Calculated band gap and formation energy of crystals that contain oxygen

Calculations with PBEsol in ABINIT supply the band gap and formation energy of 12 crystals that contain oxygen, and these values make up the table below. The mean atomic mass in the table is not a result of the calculations. It follows directly from the chemical formula.

| crystal | band gap (eV) | formation energy (eV/atom) | mean atomic mass (u) |
|---|---|---|---|
| CaHf2PbO6 (P4/mmm) | 3.214 | −2.94 | 70.03 |
| Na3LiCr2O8 (Amm2) | 2.748 | −1.99 | 21.99 |
| LuGaO3 (P6_3/mmc) | 2.351 | −2.78 | 58.54 |
| TiAlO3 (P6_3/mmc) | 0.000 | −2.81 | 24.57 |
| LiGeNO (Pca2_1) | 3.452 | −1.27 | 27.39 |
| AlAsO4 (P3_221) | 4.138 | −2.01 | 27.65 |
| ZrNbO4 (P2_1/m) | 0.000 | −2.94 | 41.35 |
| Al2O3 (R-3) | 5.792 | −3.05 | 20.39 |
| ScInCu2O4 (P2/m) | 1.373 | −1.75 | 43.86 |
| MgZn4O5 (R3m) | 0.958 | −1.70 | 36.58 |
| ZnBe3TeO3 (Pm) | 0.000 | −1.70 | 33.50 |
| SnC3O8 (C2) | 2.869 | −1.08 | 23.56 |

No clear tendency links the formation energy with the mean atomic mass in this set of crystals. The mean formation energy is −2.62 eV/atom among the 3 crystals that contain aluminium and −2.02 eV/atom among the rest. Among these crystals, SnC3O8 has the highest formation energy and Al2O3 the lowest. Calculations such as these cannot tell us whether every crystal listed can actually be made, and some are known only on paper.